Using GPAW with PBE, ionisation energy, minimum direct gap and electron affinity were calculated for 13 films with (110) faces that contain arsenic. The table gives the results.

| crystal | crystal structure | film | ionisation energy (eV) | minimum direct gap (eV) | electron affinity (eV) |
|---|---|---|---|---|---|
| Mg2As2O7(110) | C2/m | 15.5 Å | 7.60 | 3.16 | 4.47 |
| BAs(110) | zinc blende | 10.2 Å | 5.16 | 1.57 | 4.74 |
| AlAs(110) | zinc blende | 18.2 Å | 5.31 | 1.56 | 4.34 |
| Li3As(110) | Fm-3m | 19.5 Å | 3.92 | 1.18 | 2.74 |
| GaAs(110) | zinc blende | 8.1 Å | 4.98 | 1.15 | 3.88 |
| CdGeAs2(110) | I-42d | 8.6 Å | 4.97 | 0.82 | 4.37 |
| In2AsP(110) | – | 9 Å, P at the surface | 5.11 | 0.82 | 4.29 |
| Ga2SbAs(110) | – | 8 Å, Sb at the surface | 4.29 | 0.79 | 3.82 |
| NaAlAsI(110) | Fmmm | 11.7 Å | 4.30 | 0.74 | 3.65 |
| ZnGeAs2(110) | I-42d | 6.1 Å | 5.02 | 0.44 | 4.84 |
| Sr3Ca6BiAs2P3(110) | – | 9 Å, As at the surface | 3.41 | 0.39 | 3.22 |
| Tl2AsP(110) | – | 9 Å, P at the surface | 4.92 | 0.36 | 4.57 |
| In5Sb2As3(110) | – | 11 Å, Sb at the surface | 4.48 | 0.35 | 4.12 |

A higher ionisation energy tends to come with a larger electron affinity in this set. In2AsP(110) and Tl2AsP(110) go against this: In2AsP(110) has the higher ionisation energy (5.11 eV against 4.92 eV), yet its electron affinity is smaller, 4.29 eV against 4.57 eV. Likewise for Mg2As2O7(110) against ZnGeAs2(110): the ionisation energy of Mg2As2O7(110) is higher, 7.60 eV against 5.02 eV, yet its electron affinity is smaller, 4.47 eV against 4.84 eV.